Here you will find calculated values of the volume per atom, band gap and formation energy for 12 crystals that contain hafnium. The calculations were done with MS2 in GPAW.

| crystal | structure | volume per atom (Å³) | band gap (eV) | formation energy (eV/atom) |
|---|---|---|---|---|
| HfO2 | I4_1/amd | 14.0 | 4.652 | -3.4933 |
| HfO2 | P4_2/nmc | 10.9 | 4.784 | -3.4872 |
| HfTeF2 | P4/mmm | 23.5 | 0.248 | -2.3460 |
| HfPbN2 | P4/nmm | 15.9 | 0.594 | -0.6791 |
| HfRhAs | half-Heusler | 18.2 | 0.479 | -0.9519 |
| BaSrHf2O6 | Fm-3m | 14.3 | 3.909 | -3.3811 |
| HfO2 | fluorite | 10.7 | 4.002 | -3.4678 |
| BaHfN2 | P4/nmm | 17.8 | 1.374 | -1.3613 |
| HfRu | CsCl type | 16.6 | 0.000 | -0.8248 |
| HfGaAu | half-Heusler | 19.8 | 0.578 | -0.5357 |
| HfMo | CsCl type | 17.8 | 0.000 | 0.0447 |
| CaHfN2 | P4/nmm | 15.7 | 1.930 | -1.4023 |

Of all crystals in the table, HfTeF2 has the largest volume per atom (23.5 Å³) and HfO2 (fluorite) the smallest (10.7 Å³). There is a tendency, with some exceptions, for the volume per atom to be smaller in crystals where the band gap is larger. Compare HfGaAu with HfRu. Although HfGaAu has the larger band gap (0.578 eV, against 0.000 eV for HfRu), its volume per atom of 19.8 Å³ is larger than the 16.6 Å³ of HfRu.